What follows is a table of 10 films with (001) faces with their density of states near the Fermi level and work function. None of the values is measured. All were calculated at the LDA level using SIESTA. For the structures themselves we relied on a previous relaxation with r2SCAN.

```
crystal        crystal structure    film  DOS within 0.2 eV of the Fermi level (states/eV per atom)  work function (eV)
Hf3CN2(001)                 Immm  14.5 Å                                                        0.3                 2.7
Ti2AlO5(001)                Cmcm   9.7 Å                                                        0.5                 3.4
NbIrSi(001)                 Pnma   3.6 Å                                                        0.9                 4.3
TiIrSi2(001)              P2_1/m   6.0 Å                                                        0.8                 5.0
Zr2TaC2N(001)             I4/mmm  20.5 Å                                                        0.3                 2.9
CaRu4Sn6(001)              I-42m  14.7 Å                                                        0.7                 4.6
Ni2SiGe(001)              P2_1/m  11.3 Å                                                        0.4                 4.6
IrW(001)                    Pmma   9.6 Å                                                        0.9                 5.1
RuAs(001)                   Pnma   9.5 Å                                                        0.8                 5.1
Ti3CN2(001)               I4/mmm  12.7 Å                                                        0.4                 3.2
```

If we separate out the 3 crystals that contain carbon, their mean work function is 2.9 eV, against 4.6 eV for the rest. The work function and the density of states near the Fermi level tend to move together. A larger work function usually comes with a higher density of states near the Fermi level, but not in every case. One exception is TiIrSi2(001) compared with NbIrSi(001). Although the work function of TiIrSi2(001) is larger, at 5.0 eV against 4.3 eV, its density of states near the Fermi level of 0.8 states/eV per atom is lower than the 0.9 states/eV per atom of NbIrSi(001).